Table of densities of states near the Fermi level for crystals that contain tungsten

The following 18 crystals that contain tungsten were calculated with revPBE in Quantum ESPRESSO, and the table gives their densities of states near the Fermi level. The crystal structures had been relaxed with PBEsol before these calculations. The column of mean atomic mass is included for reference and is determined by composition alone. Not all of these crystals are known to be obtainable, and calculations of this kind cannot settle this. Some exist only on paper.

| crystal | mean atomic mass (u) | DOS within 0.2 eV of the Fermi level (states/eV per atom) |
|---|---|---|
| TaW (P2_1/m) | 182.39 | 0.75 |
| InW3 (Fm-3m) | 166.58 | 0.76 |
| WMo (P2_1/m) | 139.90 | 0.51 |
| ZrWTe8 (P422) | 129.59 | 0.29 |
| AlW (Imma) | 105.41 | 0.56 |
| WN (WC type) | 98.92 | 0.51 |
| WN (zinc blende) | 98.92 | 0.93 |
| WN (C2/m) | 98.92 | 0.20 |
| WN (P6_3/mmc) | 98.92 | 0.30 |
| Hf3W2N5 (R-3m) | 97.32 | 0.40 |
| Ta4WC5 (R-3m) | 96.77 | 0.34 |
| TiWN (P3m1) | 81.90 | 0.40 |
| NbWAsP3 (Cm) | 74.10 | 0.40 |
| Zr2TiWSi4 (Pmm2) | 65.81 | 0.45 |
| KAgWCl6 (F-43m) | 60.39 | 0.84 |
| WSiC2 (P3m1) | 58.99 | 0.34 |
| NbWO4 (Cmmm) | 56.79 | 0.49 |
| KNaWCl6 (F-43m) | 50.96 | 1.05 |

In these data the mean atomic mass is not a useful indicator of the density of states near the Fermi level. WN (zinc blende) and Hf3W2N5 have nearly the same mean atomic mass (98.92 u and 97.32 u) but clearly different densities of states near the Fermi level (0.93 states/eV per atom and 0.40 states/eV per atom).